Table: mean nearest-neighbour distance, band gap and formation energy of crystals that contain arsenic

This entry records the mean nearest-neighbour distance, band gap and formation energy of 7 crystals that contain arsenic. The values came from r2SCAN calculations run in VASP.

```
crystal,structure,mean nearest-neighbour distance (Å),band gap (eV),formation energy (eV/atom)
Bi2AsSeCl,I-4m2,3.0011,0.00,-0.01
SrCa2As2,P-3m1,2.9945,1.90,-1.40
In3SbAs2,P2/m,2.8629,0.00,-0.10
Bi2SbAs5Te6,Pm,2.7705,0.00,-0.02
Al3SbAs2,C222_1,2.4996,1.62,-0.48
V4Fe4Bi3As,P-43m,2.4747,0.52,0.19
Ca3As2O8,R-3m,1.8299,4.88,-2.50
```

The formation energy was highest for V4Fe4Bi3As (0.19 eV/atom) and lowest for Ca3As2O8 (-2.50 eV/atom). A larger band gap tended to go with a lower formation energy in this table. One case ran the other way: V4Fe4Bi3As, with the larger band gap (0.52 eV against 0.00 eV for In3SbAs2), had a formation energy of 0.19 eV/atom, higher than the -0.10 eV/atom of In3SbAs2. The 3 crystals that contain bismuth had a mean formation energy of 0.05 eV/atom. The others had a mean of -1.12 eV/atom.